# Table of density and mean nearest-neighbour distance, crystals that contain magnesium

Below are 6 crystals that contain magnesium with their density and mean nearest-neighbour distance. Each value was computed in UPET 0.3.1 at the PET-OMat-S level.

```
crystal           density (g/cm³)  mean nearest-neighbour distance (Å)
Mg2AsBr (R3m)                 2.8                                2.584
Mg4ZnTe3S2 (R3m)              3.5                                2.591
MgZnTe2 (R3m)                 4.5                                2.714
MgMnSeO (Cm)                  4.6                                2.349
MgAg2 (Cmcm)                  7.3                                2.858
MgNbOs2C4 (P4mm)              9.4                                1.755
```

The density is highest for MgNbOs2C4 and lowest for Mg2AsBr. The two values are 9.4 g/cm³ and 2.8 g/cm³. Sorting by density does not sort the mean nearest-neighbour distance in any clear way.